### Calculated Fermi velocity and minimum optical phonon frequency for crystals of space group I4/mmm that contain silicon

The Fermi velocity and minimum optical phonon frequency of 6 crystals of space group I4/mmm that contain silicon were calculated with PBEsol in VASP 6.6.1 and are gathered in the table that follows. No calculation lies behind the mean atomic mass, which is determined by the composition given in the formula.

| crystal | mean Fermi velocity (×10⁵ m/s) | mean atomic mass (u) | min. optical phonon at Γ (cm⁻¹) |
|---|---|---|---|
| Si | 17.6 | 28 | 133 |
| Pt2Si | 10.6 | 139 | 137 |
| Re2Si | 6.5 | 134 | 165 |
| Ni2Si | 6.5 | 48 | 218 |
| TiSi2 | 4.3 | 35 | 255 |
| VSi2 | 5.0 | 36 | 307 |

There is a broad tendency for the minimum optical phonon frequency to move opposite to the Fermi velocity, so that a higher Fermi velocity mostly comes with a lower minimum optical phonon frequency. Not every pair follows it, however. For VSi2 the Fermi velocity is 5.0 ×10⁵ m/s and for TiSi2 it is 4.3 ×10⁵ m/s, so VSi2 has the higher Fermi velocity, but its minimum optical phonon frequency of 307 cm⁻¹ is higher than the 255 cm⁻¹ found for TiSi2. At 17.6 ×10⁵ m/s, the Fermi velocity of Si is the highest listed, whereas that of TiSi2, at 4.3 ×10⁵ m/s, is the lowest.